Films with (010) faces: electron affinity, ionisation energy and band gap

Calculations with PBE+D3 in CP2K 2026.2 give the electron affinity, ionisation energy and band gap shown here. The set holds 9 films with (010) faces.

\begin{tabular}{lrrrrr}
\hline
crystal & crystal structure & film & electron affinity (eV) & ionisation energy (eV) & band gap (eV) \\
\hline
CaMgF4(010) & Cmmm & 3.6 Å & 3.2 & 6.8 & 3.7 \\
Li2AgBr3(010) & C2/m & 18.0 Å & 3.4 & 5.7 & 2.3 \\
Ge2Sn(010) & Imm2 & 6.4 Å, H-capped & 3.6 & 4.4 & 0.7 \\
GaIn2Sb3(010) & Imm2 & 13.5 Å & 4.1 & 4.4 & 0.3 \\
ZnHg2Te3(010) & Imm2 & 13.8 Å & 4.2 & 5.0 & 0.8 \\
SiGeO4(010) & Pc & 5.1 Å & 4.2 & 8.3 & 4.1 \\
In3Sb2As(010) & Imm2 & 13.8 Å & 4.3 & 4.5 & 0.3 \\
Hg3SeS2(010) & Cm & 12.6 Å & 5.0 & 5.5 & 0.5 \\
GeSnO4(010) & Cmmm & 6.6 Å & 6.6 & 7.7 & 1.1 \\
\hline
\end{tabular}

A mean ionisation energy of 6.8 eV holds for the 3 crystals that contain germanium. The remaining crystals average 5.3 eV. Band gap and ionisation energy tend to move together. Where the band gap is larger, the ionisation energy is mostly higher. Take Ge2Sn(010) and In3Sb2As(010). Ge2Sn(010) has the larger band gap, 0.7 eV against 0.3 eV. But its ionisation energy is lower, 4.4 eV against 4.5 eV.